We ran r2SCAN calculations in VASP 6.6.1 on 8 crystals of space group P6_3/mmc and collected their density of states near the Fermi level and net spin moment per atom in the table below. We did not relax the structures again here. They come from an earlier relaxation with PBEsol. The mean atomic mass column is taken from the formula, not from any of the runs.

| crystal | DOS within 0.2 eV of the Fermi level (states/eV per atom) | net moment per atom (μB) | mean atomic mass (u) |
|---|---|---|---|
| CsCuCl3 | 0.64 | 0.20 | 60.56 |
| Co3Mo | 0.68 | 0.38 | 68.19 |
| YVO3 | 0.30 | 0.40 | 37.57 |
| MnCoGe | 0.55 | 1.36 | 62.17 |
| Mn3Ge | 0.79 | 1.39 | 59.36 |
| Co3Ru | 1.17 | 1.40 | 69.47 |
| Co3Ni | 0.54 | 1.50 | 58.87 |
| MnFeGe | 1.15 | 1.56 | 61.14 |

If you sort by density of states near the Fermi level, you will see the mean atomic mass climb along with it for most of the crystals, though not for every one. Take Mn3Ge (density of states near the Fermi level 0.79 states/eV per atom, mean atomic mass 59.36 u) and MnCoGe (density of states near the Fermi level 0.55 states/eV per atom, mean atomic mass 62.17 u). The first has the higher density of states near the Fermi level, but its mean atomic mass is lower, which goes against the trend. Of all the entries, Co3Ru has the highest density of states near the Fermi level, at 1.17 states/eV per atom, and YVO3 has the lowest, at 0.30 states/eV per atom.